For 11 crystals of space group R3m that contain tellurium I ran LDA calculations in VASP 6.6.1. The table gives the resulting band gaps. Before computing the values, I relaxed the structures with rVV10. The mean atomic mass is not computed. I derived it from the formula.

```
crystal,band gap (eV),mean atomic mass (u)
Ge4PbTe4S,0.65,104.0
Ge4SnTe4S,0.58,95.2
GeBi2Te2S2,0.42,115.7
GeSb2Te2S2,0.36,90.8
GeSb2Te2Se2,0.29,104.2
GeBi2Te2Se2,0.22,129.1
TiCdSnTe4,0.00,112.8
TiHgSnTe4,0.00,125.4
Sc2GeTe2Se2,0.00,82.2
SnPbTeSe2,0.00,122.3
MgSiTe3,0.00,87.0
```

The mean atomic mass hardly differs between Ge4PbTe4S (104.0 u) and GeSb2Te2Se2 (104.2 u). The band gap does: 0.65 eV against 0.29 eV. The band gap does not track the mean atomic mass here, as far as I can see. Mean band gap: 0.50 eV for the 4 crystals that contain sulfur, 0.07 eV for the rest.